**Table of longitudinal speed of sound, elastic constant C44 and minimum optical phonon frequency for crystals of space group P4_2/mnm that contain oxygen**

For 7 crystals of space group P4_2/mnm that contain oxygen, the longitudinal speed of sound, elastic constant C44 and minimum optical phonon frequency were calculated with CHGNet 0.3.0, using the chgnet package, and are collected in the table.

| crystal | longitudinal speed of sound (km/s) | C44 (GPa) | min. optical phonon at Γ (cm⁻¹) |
|---|---|---|---|
| SiO2 | 9.938 | 195.7 | 203 |
| TiO2 | 8.768 | 92.0 | -111 |
| Al2MoO6 | 8.057 | 89.8 | 94 |
| HfO2 | 5.988 | 81.5 | 81 |
| Ga2MoO6 | 6.393 | 57.6 | 69 |
| SnO2 | 5.776 | 54.1 | 96 |
| In2MoO6 | 5.545 | 36.8 | 43 |

In general, the elastic constant C44 is higher where the longitudinal speed of sound is higher. Not all crystals follow this pattern. For Ga2MoO6, the longitudinal speed of sound is 6.393 km/s and thus higher than the 5.988 km/s of HfO2, while the elastic constant C44 of Ga2MoO6 (57.6 GPa) is lower than that of HfO2 (81.5 GPa).

As is customary, imaginary phonon frequencies are reported here with a negative sign. A structure for which they appear is not stable in the form considered.